For 14 crystals of space group P3m1, the lattice parameter a and density of states at the Fermi level were calculated with PBE+D3(BJ), using the unnamed plane-wave code. The results are collected in the table that follows. The column for mean atomic mass stands apart from the others, since it is obtained from the formula alone.

```
crystal    mean atomic mass (u)  a (Å)  DOS at the Fermi level (states/eV per atom)
TiSnSe2S2                  64.8  3.550                                        0.561
TiWSeS3                    67.8  3.256                                        0.331
VMoSe3S                    69.3  3.245                                        0.222
NbMoSe3S                   76.3  3.314                                        0.486
Ta2SeO3                    81.5  3.064                                        1.348
TaMoSe2S2                  83.2  3.290                                        0.494
TaSnSe2S2                  87.0  3.500                                        0.486
WSnSe2S2                   87.4  3.425                                        0.243
Ta2SeS3                    89.5  3.331                                        0.797
HfWSeS3                    89.6  3.360                                        0.244
TaMoSe3S                   91.0  3.319                                        0.516
TiWTe2S2                   91.8  3.381                                        0.460
HfTeSe                    128.4  3.798                                        0.236
Ta2Te3Se                  137.3  3.586                                        0.847
```

Among these crystals, Ta2SeO3 has the highest density of states at the Fermi level, at 1.348 states/eV per atom, and VMoSe3S the lowest, at 0.222 states/eV per atom. In this table, the lattice parameter a and the density of states at the Fermi level show no clear relation to each other. Averaged over the 6 crystals that contain tantalum, the density of states at the Fermi level is 0.748 states/eV per atom. For the remainder, the average is 0.348 states/eV per atom.